Calculated density of states near the Fermi level and volume per atom of crystals of space group Cm that contain carbon

The table lists the density of states near the Fermi level and volume per atom of 14 crystals of space group Cm that contain carbon, calculated with PBEsol in GPAW.

```
crystal,DOS within 0.2 eV of the Fermi level (states/eV per atom),volume per atom (Å³)
TaSi3Ge3C,0.445,18.58
Hf2SiC3,0.349,11.93
SiSn2C,0.315,19.33
Si5GeC2,0.280,15.16
Si2Ge5C3,0.280,13.93
Si3Sn6C,0.204,25.04
Si3Sn2C3,0.174,15.14
GeC,0.154,12.29
Si2GeC,0.138,15.06
Ge5C3,0.122,14.38
Si2GeSnC2,0.109,15.17
Ge9C,0.068,20.36
GeSnC3,0.060,12.06
Si3GeC,0.052,16.26
```

- The density of states near the Fermi level ranges from 0.052 states/eV per atom for Si3GeC to 0.445 states/eV per atom for TaSi3Ge3C.
- The values show no systematic dependence of the density of states near the Fermi level on the volume per atom.
- The mean density of states near the Fermi level is 0.235 states/eV per atom for the 10 crystals that contain silicon and 0.101 states/eV per atom for the rest.
- Si5GeC2 and Si2GeSnC2 have nearly the same volume per atom (15.16 Å³ and 15.17 Å³) but clearly different values of density of states near the Fermi level (0.280 states/eV per atom and 0.109 states/eV per atom).